### Crystals of the CsCl type and their maximum zone-centre phonon frequency without LO shift, density of states near the Fermi level and lattice parameter a

The table lists the maximum zone-centre phonon frequency without LO shift, density of states near the Fermi level and lattice parameter a of 7 crystals of the CsCl type. All values were calculated with PBE in Quantum ESPRESSO.

```
crystal  max. phonon at Γ, no LO shift (cm⁻¹)  DOS within 0.2 eV of the Fermi level (states/eV per atom)   a (Å)
AlRh                                   276.29                                                        0.3  3.0019
AlNi                                   289.86                                                        0.4  2.8919
MgNi                                   272.99                                                        0.6  3.0468
MnSi                                   339.97                                                        1.0  2.7957
AlFe                                   345.78                                                        1.1  2.8733
HfPb                                   111.35                                                        1.3  3.6257
NbRu                                   121.85                                                        1.6  3.1711
```

The maximum zone-centre phonon frequency without LO shift and the lattice parameter a tend to move in opposite directions. A higher maximum zone-centre phonon frequency without LO shift usually comes with a smaller lattice parameter a. Not every pair fits. For AlFe the maximum zone-centre phonon frequency without LO shift is 345.78 cm⁻¹ and the lattice parameter a is 2.8733 Å. For MnSi they are 339.97 cm⁻¹ and 2.7957 Å. The lattice parameter a of AlFe is larger, although its maximum zone-centre phonon frequency without LO shift is higher.